This table gives calculated values of mean nearest-neighbour distance and density for 15 crystals of space group P3m1. The calculations were done with LDA in GPAW. The mean atomic mass is included for comparison. It follows from the formula rather than from the calculations.

| crystal | mean nearest-neighbour distance (Å) | density (g/cm³) | mean atomic mass (u) |
|---|---|---|---|
| SnSeS | 2.6143 | 5.517 | 77 |
| Cd4TeSeS2 | 2.5501 | 5.612 | 90 |
| Mg6Te2SeS3 | 2.4933 | 3.125 | 48 |
| Ga2SbAs3 | 2.4839 | 5.299 | 81 |
| Ga2TeSe | 2.4792 | 5.534 | 87 |
| SiGe5Sn2 | 2.4684 | 5.299 | 79 |
| SiGe3Sn2 | 2.4646 | 5.266 | 81 |
| AlInAsP | 2.4511 | 4.394 | 62 |
| Si3Ge4Sn | 2.4165 | 4.559 | 62 |
| SiGe2 | 2.3930 | 4.489 | 58 |
| GePb6C5 | 2.2949 | 9.730 | 115 |
| Al3P2N | 2.1177 | 2.630 | 26 |
| Al5InN6 | 1.8951 | 4.198 | 28 |
| Ge2SnC3 | 1.8760 | 6.268 | 50 |
| Al5BPN5 | 1.8395 | 3.228 | 21 |

Of the crystals in the table, GePb6C5 has the highest density, at 9.730 g/cm³, and Al3P2N has the lowest, at 2.630 g/cm³. As a rule, crystals with a higher density also have a higher mean atomic mass, though there are exceptions.

Not every pair follows this. The mean atomic mass of Ge2SnC3 (50 u) is lower than that of SiGe3Sn2 (81 u), even though Ge2SnC3 has a higher density, 6.268 g/cm³ against 5.266 g/cm³. SiGe3Sn2 is the less dense of the two even though its atoms are heavier. The reason is that they take up more room: a volume per atom of 25.403 Å³ against 13.246 Å³ for Ge2SnC3. Since density is mean atomic mass over volume per atom, the extra room outweighs the extra mass. Among the crystals in the table, 3 contain nitrogen. Their mean density is 3.352 g/cm³, whereas the mean for the others is 5.424 g/cm³.